The following table gives mean nearest-neighbour distance, band gap and surface energy for 16 films with (11-20) faces. The values were obtained with PBE, as implemented in GPAW.

```
crystal            crystal structure    film  mean nearest-neighbour distance (Å)  band gap (eV)  surface energy (J/m²)
WSiC2(11-20)                     R3m   7.8 Å                               1.8996          0.000                   1.91
BaGeF6(11-20)                   R-3m   3.7 Å                               1.9481          5.836                   0.23
Al4P2S3(11-20)                 P-6m2   7.5 Å                               2.2908          0.000                   0.83
LiGaS2(11-20)                    R3m   7.2 Å                               2.3529          3.004                   0.03
MoP(11-20)                   WC type   4.9 Å                               2.4132          0.000                   2.18
CoAgAs4(11-20)                  R-3m   8.4 Å                               2.4357          0.000                   0.41
AlCu(11-20)                  WC type   9.8 Å                               2.5173          0.000                   1.08
TaInS2(11-20)                  P-6m2   6.7 Å                               2.5266          0.000                   1.01
GaSe(11-20)                NiAs type   7.7 Å                               2.5950          0.657                   0.08
CdHgTeS(11-20)                   R3m   8.9 Å                               2.6076          1.089                   0.12
NaAgBrCl(11-20)                  R3m   6.2 Å                               2.6120          2.537                   0.20
GeTe(11-20)                      R3m  10.5 Å                               2.7327          0.675                   0.29
TiAl(11-20)                  WC type   8.6 Å                               2.7420          0.000                   1.50
GeSn2Te2Se(11-20)               P3m1   4.3 Å                               2.7873          0.917                   0.15
LiAuSn(11-20)               P6_3/mmc   7.1 Å                               2.8030          0.000                   0.65
GaInBi2(11-20)                  R-3m   8.5 Å                               3.0049          0.000                   0.32
```

In general, the surface energy is lower where the band gap is larger. BaGeF6(11-20) does not follow this tendency: its band gap is larger than that of GaSe(11-20) (5.836 eV compared with 0.657 eV), yet its surface energy is higher (0.23 J/m² compared with 0.08 J/m²). A mean surface energy of 0.14 J/m² is found for the 3 crystals that contain gallium, against 0.81 J/m² for the remaining ones.